## Results for crystals that contain gallium: bulk modulus, density of states near the Fermi level and volume per atom

For each of 8 crystals that contain gallium, the table gives bulk modulus, density of states near the Fermi level and volume per atom. Values are results of r2SCAN calculations carried out with VASP.

| crystal | bulk modulus (GPa) | DOS within 0.2 eV of the Fermi level (states/eV per atom) | volume per atom (Å³) |
|---|---|---|---|
| CsGaCl3 (cubic perovskite) | 35 | 0.166 | 27.239 |
| AlGaSbN (Pmm2) | 61 | 0.294 | 18.541 |
| GaInSe2 (P4/mmm) | 62 | 0.370 | 23.002 |
| GaAs (NiAs type) | 80 | 0.388 | 19.117 |
| GaFe3 (Cu3Au type) | 172 | 0.400 | 12.062 |
| GaSe (rock salt) | 66 | 0.406 | 20.445 |
| Ga3InB (Pm-3m) | 62 | 0.442 | 17.871 |
| Zr3Ga (Cu3Au type) | 105 | 0.711 | 20.488 |

The highest density of states near the Fermi level in the table belongs to Zr3Ga (0.711 states/eV per atom), the lowest to CsGaCl3 (0.166 states/eV per atom). In general, the bulk modulus is higher where the density of states near the Fermi level is higher. The relation is a tendency, not a rule. A counterexample is Ga3InB against GaAs: its density of states near the Fermi level is higher (0.442 states/eV per atom against 0.388 states/eV per atom), but its bulk modulus of 62 GPa is lower than the 80 GPa of GaAs. GaFe3 and GaSe have nearly the same density of states near the Fermi level (0.400 states/eV per atom and 0.406 states/eV per atom) but clearly different bulk moduli (172 GPa and 66 GPa).